## Crystals of the CdI2 type that contain selenium: lattice parameter c and Fermi velocity

We calculated the lattice parameter c and Fermi velocity of 6 crystals of the CdI2 type that contain selenium. The method was PBE+D3(BJ), and the program was the unnamed code.

```
crystal  c (Å)  mean Fermi velocity (×10⁵ m/s)
FeSe2    5.312                            1.95
TaSe2    6.147                            5.72
GeSe2    5.941                            3.31
RuSe2    5.216                            2.91
NbSe2    6.123                            5.14
TiSe2    5.867                            4.18
```

There is a tendency for Fermi velocity and lattice parameter c to move in the same direction. Crystals with a higher Fermi velocity mostly show a larger lattice parameter c. The trend does not hold for RuSe2 and FeSe2. RuSe2 has a higher Fermi velocity than FeSe2 (2.91 ×10⁵ m/s and 1.95 ×10⁵ m/s). Its lattice parameter c of 5.216 Å is still smaller than the 5.312 Å of FeSe2. Of all crystals listed, TaSe2 has the largest lattice parameter c (6.147 Å). RuSe2 has the smallest lattice parameter c (5.216 Å).